## Computed gap between filled and empty levels and defect formation energy across a set of point defects in crystals that contain oxygen

Using SIESTA 5.4.2, the gap between filled and empty levels and defect formation energy of the 9 point defects in crystals that contain oxygen collected in this table were computed with WC.

```
crystal,crystal structure,defect,gap between filled and empty levels (eV),defect formation energy (eV)
Ba2SrP2O8,R-3m,"Sr-on-Ba antisite, cell of 26 atoms",5.44,0.1
AlGa2InO6,Cm,"O vacancy (next to 1 Ga and 2 In), cell of 29 atoms",2.39,1.9
Ti3PbO8,Cmmm,"O vacancy (next to 1 Pb and 2 Ti), cell of 23 atoms",1.32,1.3
SiSn3O8,Cmmm,"O vacancy (next to 3 Sn), cell of 23 atoms",1.28,3.9
Mg3Zn2CdO6,P3m1,"Cd-on-Zn antisite (site 1 of 2), cell of 36 atoms",0.90,1.1
LiO,P-62m,"Li vacancy (site 1 of 2), cell of 35 atoms",0.00,3.4
TiSiO4,Pnc2,"Ti vacancy, cell of 23 atoms",0.00,14.8
Zn2SiO4,I-42d,"Zn vacancy, cell of 27 atoms",0.00,6.7
SrCaC2O6,Pmc2_1,"Ca vacancy, cell of 39 atoms",0.00,9.8
```

There is a general tendency for the gap between filled and empty levels to be smaller where the defect formation energy is higher. An exception is the O vacancy in AlGa2InO6: its defect formation energy (1.9 eV) is higher than that of the Cd-on-Zn antisite in Mg3Zn2CdO6 (1.1 eV), yet its gap between filled and empty levels, 2.39 eV, is larger than that of the Cd-on-Zn antisite in Mg3Zn2CdO6 (0.90 eV). On average, crystals that contain silicon (3 of them) show a defect formation energy of 8.5 eV, and the others one of 2.9 eV.